### A table of bulk modulus, Young's modulus and mean nearest-neighbour distance for crystals of space group Pm-3m

In this section we turn to 9 crystals of space group Pm-3m, whose bulk modulus, Young's modulus and mean nearest-neighbour distance were calculated with PET-OMAD-S using UPET 0.3.1 and are set out in the table below.

| crystal | bulk modulus (GPa) | Young's modulus (GPa) | mean nearest-neighbour distance (Å) |
|---|---|---|---|
| Rb4IF3 | 15.71 | 24.16 | 3.189 |
| K4H3Cl | 18.72 | 26.36 | 2.957 |
| RbAg3Cl4 | 35.46 | 27.73 | 2.864 |
| GaAl3As4 | 83.31 | 76.86 | 2.629 |
| Sb | 61.89 | 79.12 | 3.061 |
| Y3ScS4 | 100.95 | 114.16 | 2.697 |
| Zr4PN3 | 203.74 | 267.68 | 2.380 |
| Lu3ZrN4 | 215.70 | 389.41 | 2.312 |
| ZrV3C4 | 273.27 | 421.07 | 2.139 |

Comparing the bulk modulus with the mean nearest-neighbour distance, one finds that a higher bulk modulus goes with a smaller mean nearest-neighbour distance in most of the table. A departure from this tendency is seen for Sb and K4H3Cl. Of the two, Sb has the higher bulk modulus, 61.89 GPa compared with 18.72 GPa, whereas its mean nearest-neighbour distance, 3.061 Å, is larger than the 2.957 Å of K4H3Cl. Of the crystals listed, Rb4IF3 has the largest mean nearest-neighbour distance, 3.189 Å, and ZrV3C4 the smallest, at 2.139 Å.